Crystals of three elements and their calculated mean nearest-neighbour distance, minimum optical phonon frequency and formation energy

The table below collects the mean nearest-neighbour distance, minimum optical phonon frequency and formation energy of 15 crystals of three elements, all of which were calculated at the PET-MAD-S 1.6 level with UPET.

| crystal | structure | mean nearest-neighbour distance (Å) | min. optical phonon at Γ (cm⁻¹) | formation energy (eV/atom) |
|---|---|---|---|---|
| Ca3PI3 | Pm-3m | 3.088 | 28.99 | -1.735 |
| LuIn2Ge | P4/mmm | 2.992 | -43.47 | -0.400 |
| Sc2GeTe4 | I-4m2 | 2.915 | -69.90 | -0.952 |
| Cd2TeSe | R-3m | 2.915 | 36.27 | -0.519 |
| BaLaAg10 | Pmmm | 2.885 | 38.87 | -0.088 |
| Ca2AsF | P-3m1 | 2.858 | -151.10 | -2.042 |
| MgIn2As | Cm | 2.759 | 34.96 | -0.200 |
| InAgSe2 | I-42d | 2.620 | 13.28 | -0.527 |
| W2SiGe | P-6m2 | 2.516 | 154.61 | 0.079 |
| Ca3NF3 | Pm-3m | 2.395 | 144.87 | -3.125 |
| Hf3TaC4 | Pm-3m | 2.294 | 123.44 | -1.041 |
| Zr2HfN3 | P-3m1 | 2.266 | 74.18 | -1.964 |
| YSc2N3 | Immm | 2.262 | 183.18 | -2.092 |
| TiNb5N6 | P-6m2 | 2.191 | 84.32 | -1.440 |
| Sc4AsN3 | Cm | 2.163 | 100.32 | -1.646 |

The data suggest that the minimum optical phonon frequency is generally lower in crystals whose mean nearest-neighbour distance is larger. A counterexample is provided by Ca3PI3, whose mean nearest-neighbour distance is larger than that of Ca2AsF (3.088 Å against 2.858 Å) while its minimum optical phonon frequency is higher (28.99 cm⁻¹ against -151.10 cm⁻¹). Although the mean nearest-neighbour distances of BaLaAg10 (2.885 Å) and Ca2AsF (2.858 Å) are almost equal, their minimum optical phonon frequencies differ markedly, at 38.87 cm⁻¹ and -151.10 cm⁻¹.

Where the table reports a negative phonon frequency, this should be read as an imaginary frequency, which in turn shows that the crystal is not stable in the form considered.